## Calculated density of states near the Fermi level and Fermi velocity for crystals of space group Pmmm

For 9 crystals of space group Pmmm, the table reports the density of states near the Fermi level and Fermi velocity, computed at the LDA level in Quantum ESPRESSO. The geometries used here were obtained from an earlier relaxation with PBE. Unlike the other columns, the mean atomic mass is obtained from the formula alone.

| crystal | DOS within 0.2 eV of the Fermi level (states/eV per atom) | mean atomic mass (u) | mean Fermi velocity (×10⁵ m/s) |
|---|---|---|---|
| CuPbSO | 0.38 | 79.7 | 4.9 |
| MnZnNi2 | 0.47 | 59.4 | 4.2 |
| ZnFeNi2 | 0.72 | 59.7 | 3.5 |
| ScTaH2 | 0.41 | 57.0 | 3.3 |
| ScNbH2 | 0.49 | 35.0 | 3.1 |
| TiZnNi2 | 0.85 | 57.7 | 3.0 |
| ZnNi2Re | 0.80 | 92.2 | 2.6 |
| Ni3Pt | 1.68 | 92.8 | 2.2 |
| Ni3Pd | 1.77 | 70.6 | 2.1 |

In general, a higher density of states near the Fermi level is accompanied by a lower Fermi velocity, with some exceptions. One case that departs from this is MnZnNi2, whose density of states near the Fermi level of 0.47 states/eV per atom exceeds the 0.41 states/eV per atom of ScTaH2, while its Fermi velocity of 4.2 ×10⁵ m/s is higher than the 3.3 ×10⁵ m/s of ScTaH2. Of the crystals listed, Ni3Pd has the highest density of states near the Fermi level (1.77 states/eV per atom) and CuPbSO the lowest (0.38 states/eV per atom).